**Calculated mean nearest-neighbour distance and Poisson's ratio of crystals that contain gold**

We ran r2SCAN calculations in the unnamed code for 8 crystals that contain gold. The table shows the resulting mean nearest-neighbour distance and Poisson's ratio.

```
crystal	mean nearest-neighbour distance (Å)	Poisson's ratio
LuAu (CsCl type)	3.03	0.32
LuAuSn (half-Heusler)	2.86	0.28
Au4W (I4/m)	2.83	0.42
VAu3 (P4/mmm)	2.81	0.37
InAuTe2 (I-42d)	2.77	0.35
InAuPd2 (P-3m1)	2.75	0.41
Ga2Au (antifluorite)	2.65	0.40
Au2BrCl (I4_1md)	2.34	0.43
```

Across the table, the mean nearest-neighbour distance ranges from 2.34 Å for Au2BrCl to 3.03 Å for LuAu. The mean nearest-neighbour distance and the Poisson's ratio mostly run against each other: a larger mean nearest-neighbour distance usually means a lower Poisson's ratio. The trend fails for Au4W and InAuTe2. Au4W has the larger mean nearest-neighbour distance of the two, 2.83 Å against 2.77 Å. Still, its Poisson's ratio is higher, at 0.42 against 0.35.